Below are the distance to the site's neighbours, maximum atomic spin moment and gap between filled and empty levels of 8 point defects in crystals that contain selenium, each calculated with r2SCAN using the unnamed plane-wave code.

| crystal | crystal structure | defect | mean distance to neighbours (Å) | max. spin moment of an atom (μB) | gap between filled and empty levels (eV) |
|---|---|---|---|---|---|
| InCuSe2 | I-42d | 25% Ti | 2.502 | 0.80 | 0.00 |
| BeSe | zinc blende | Au-doped, cell of 54 atoms | 2.500 | 0.20 | 0.00 |
| Zn4CdTe4Se | Imm2 | Sb-doped, cell of 50 atoms | 2.978 | 0.34 | 0.66 |
| Mg2Zn2HgSe5 | I-4m2 | As-doped, cell of 50 atoms | 2.563 | 0.29 | 0.00 |
| GaCuSe2 | I-42d | 10% Pt | 2.479 | 0.41 | 0.14 |
| Bi2Sb2Te2SeS3 | – | 25% Si, sheet | 2.152 | 0.18 | 0.46 |
| In4SeS5 | C2 | Cd-doped, cell of 40 atoms | 2.701 | 0.14 | 0.00 |
| In2SeS | – | P-doped, sheet, cell of 36 atoms | 2.504 | 0.33 | 0.61 |

Across this table, knowing the maximum atomic spin moment says little about the gap between filled and empty levels.